This table collects calculated density and volume per atom for 9 crystals of space group P4/mmm. All values come from PBE calculations carried out in VASP 6.6.1.

| crystal | density (g/cm³) | volume per atom (Å³) |
|---|---|---|
| Ru6SiGe | 10.6 | 13.83 |
| FeCu2PdN | 8.6 | 11.74 |
| Al4Co3Pt | 8.0 | 12.38 |
| Sr2RuBiO6 | 6.5 | 14.79 |
| CaAg2IN | 6.3 | 20.80 |
| KSrNb2O6 | 5.1 | 13.21 |
| CdPbCl4 | 4.8 | 26.58 |
| Sr2CuCBr | 4.7 | 23.48 |
| KCuF2 | 3.7 | 15.88 |

In this table the highest density belongs to Ru6SiGe (10.6 g/cm³) and the lowest to KCuF2 (3.7 g/cm³). A higher density generally goes with a smaller volume per atom in this table, with some exceptions. The tendency does not hold for Ru6SiGe and Al4Co3Pt. With a density of 10.6 g/cm³, Ru6SiGe exceeds Al4Co3Pt (8.0 g/cm³), while its volume per atom of 13.83 Å³ is larger than the 12.38 Å³ of Al4Co3Pt. Although Ru6SiGe has the larger volume per atom, it is the denser of the two because its atoms are heavier on average, at 88 u against 60 u for Al4Co3Pt. Density is mean atomic mass divided by volume per atom, so this accounts for the difference.